Table of density, net spin moment per atom and volume per atom for crystals that contain iron

The table lists density, net spin moment per atom and volume per atom for 7 crystals that contain iron, all calculated with PBEsol in GPAW.

| crystal | structure | density (g/cm³) | net moment per atom (μB) | volume per atom (Å³) |
|---|---|---|---|---|
| Al2Fe6Si3Sn | P3m1 | 5.920 | 0.7 | 13.837 |
| Ba2FeTeO6 | P4/mmm | 6.744 | 0.4 | 13.643 |
| ScFe2 | P6_3/mmc | 6.462 | 0.8 | 13.419 |
| FeIr2MoB2 | Pmn2_1 | 13.702 | 0.3 | 11.268 |
| CaCeFe2O6 | R32 | 6.056 | 0.5 | 10.636 |
| FeSe | R-3m | 7.191 | 0.0 | 15.565 |
| FeSnPb2O6 | P4/mmm | 9.144 | 0.3 | 12.438 |

Where the density was higher, the net spin moment per atom was mostly smaller. The comparison of FeIr2MoB2 with FeSe ran the other way. With 13.702 g/cm³ against 7.191 g/cm³, FeIr2MoB2 had the higher density, yet its net spin moment per atom of 0.3 μB was larger than the 0.0 μB of FeSe. At the top of the range in density stood FeIr2MoB2 with 13.702 g/cm³, and at the bottom Al2Fe6Si3Sn with 5.920 g/cm³.

Calculations of this kind do not show whether all of these crystals can be made, and some of them exist only on paper.